This section reports calculated formation energy, maximum zone-centre phonon frequency without LO shift and volume per atom for 14 crystals of four elements. All values were obtained with MACE-MPA-0 as implemented in MACE 0.3.16.

```json
[
  {"crystal": "Ca2Zn2CdO5", "structure": "R3m", "formation energy (eV/atom)": -1.97, "max. phonon at Γ, no LO shift (cm⁻¹)": 530, "volume per atom (Å³)": 15.588},
  {"crystal": "NaLaHf2O6", "structure": "P4/mmm", "formation energy (eV/atom)": -3.42, "max. phonon at Γ, no LO shift (cm⁻¹)": 789, "volume per atom (Å³)": 13.839},
  {"crystal": "ZnPbTeSe", "structure": "P3m1", "formation energy (eV/atom)": -0.40, "max. phonon at Γ, no LO shift (cm⁻¹)": 183, "volume per atom (Å³)": 33.977},
  {"crystal": "RbLiTa2O6", "structure": "R3m", "formation energy (eV/atom)": -2.74, "max. phonon at Γ, no LO shift (cm⁻¹)": 891, "volume per atom (Å³)": 13.179},
  {"crystal": "Al4NiCu2Pt", "structure": "P4/mmm", "formation energy (eV/atom)": -0.50, "max. phonon at Γ, no LO shift (cm⁻¹)": 333, "volume per atom (Å³)": 13.175},
  {"crystal": "In2Ag4SnSb", "structure": "Pmm2", "formation energy (eV/atom)": 0.04, "max. phonon at Γ, no LO shift (cm⁻¹)": 134, "volume per atom (Å³)": 22.481},
  {"crystal": "NaLuTi2O6", "structure": "Amm2", "formation energy (eV/atom)": -3.11, "max. phonon at Γ, no LO shift (cm⁻¹)": 799, "volume per atom (Å³)": 11.913},
  {"crystal": "LaSc2AlO6", "structure": "R3", "formation energy (eV/atom)": -3.42, "max. phonon at Γ, no LO shift (cm⁻¹)": 653, "volume per atom (Å³)": 12.244},
  {"crystal": "HfTiCrN3", "structure": "P3m1", "formation energy (eV/atom)": -1.34, "max. phonon at Γ, no LO shift (cm⁻¹)": 481, "volume per atom (Å³)": 9.777},
  {"crystal": "NbMo3C2N2", "structure": "P3m1", "formation energy (eV/atom)": -0.29, "max. phonon at Γ, no LO shift (cm⁻¹)": 644, "volume per atom (Å³)": 10.500},
  {"crystal": "MgAgAsS3", "structure": "Cc", "formation energy (eV/atom)": -0.53, "max. phonon at Γ, no LO shift (cm⁻¹)": 360, "volume per atom (Å³)": 23.054},
  {"crystal": "CoNiRu2Si4", "structure": "Pm", "formation energy (eV/atom)": -0.55, "max. phonon at Γ, no LO shift (cm⁻¹)": 383, "volume per atom (Å³)": 12.891},
  {"crystal": "ZrSnPb2O6", "structure": "P4mm", "formation energy (eV/atom)": -2.06, "max. phonon at Γ, no LO shift (cm⁻¹)": 695, "volume per atom (Å³)": 14.752},
  {"crystal": "LaLu2YO6", "structure": "R32", "formation energy (eV/atom)": -3.65, "max. phonon at Γ, no LO shift (cm⁻¹)": 635, "volume per atom (Å³)": 14.429}
]
```

Across the table, the formation energy tends to decrease as the maximum zone-centre phonon frequency without LO shift increases, though not in every case. The tendency does not hold for RbLiTa2O6 and LaLu2YO6: with 891 cm⁻¹ the maximum zone-centre phonon frequency without LO shift of RbLiTa2O6 is higher than the 635 cm⁻¹ of LaLu2YO6, while the formation energy of RbLiTa2O6, −2.74 eV/atom, is higher than that of LaLu2YO6, −3.65 eV/atom.

The highest formation energy in the table belongs to In2Ag4SnSb (0.04 eV/atom), the lowest to LaLu2YO6 (−3.65 eV/atom). Although the maximum zone-centre phonon frequency without LO shift is almost identical for LaSc2AlO6 (653 cm⁻¹) and NbMo3C2N2 (644 cm⁻¹), the formation energy is −3.42 eV/atom for the former and −0.29 eV/atom for the latter. Among the crystals in the table, 7 contain oxygen. Their mean formation energy is −2.91 eV/atom, while that of the rest is −0.51 eV/atom. Whether all of these crystals can actually be prepared is not determined by the calculations, and several of them exist only on paper.